**Results for crystals that contain sulfur: minimum direct gaps**

For 7 crystals that contain sulfur I calculated the minimum direct gaps with revPBE, using SIESTA 5.4.2, and the following table sets out the results. The crystal structures had been relaxed beforehand with a different method, r2SCAN. The mean atomic mass is taken from the formula, so it is not a calculated result like the rest of the table.

| crystal | structure | minimum direct gap (eV) | mean atomic mass (u) |
|---|---|---|---|
| Mg3Zn3SeS5 | P3m1 | 2.237 | 42.4 |
| ZrSO | P4/nmm | 0.815 | 46.4 |
| Mg3Hg3SeS5 | P3m1 | 0.408 | 76.2 |
| Mg3Cd3SeS5 | P3m1 | 1.503 | 54.1 |
| Zn3Se2S | Cmc2_1 | 2.006 | 64.4 |
| Al3GaCd2S8 | C2 | 2.788 | 45.1 |
| HfTiS4 | Pc | 0.615 | 59.1 |

If we sort the table by minimum direct gap, Mg3Hg3SeS5 comes at one end with 0.408 eV and Al3GaCd2S8 at the other with 2.788 eV. If I compare two crystals from the table, the one with the larger minimum direct gap more often than not has the lower mean atomic mass. Compare Zn3Se2S and ZrSO. The minimum direct gap is 2.006 eV for Zn3Se2S and 0.815 eV for ZrSO, the mean atomic mass 64.4 u and 46.4 u. Here the crystal with the larger minimum direct gap has the higher mean atomic mass, contrary to the trend. Going down the group in the series Mg3Zn3SeS5 2.237 eV, Mg3Cd3SeS5 1.503 eV, Mg3Hg3SeS5 0.408 eV, the minimum direct gap falls at every step.

Calculations of this kind leave open whether each of these crystals can be made. A few exist only on paper.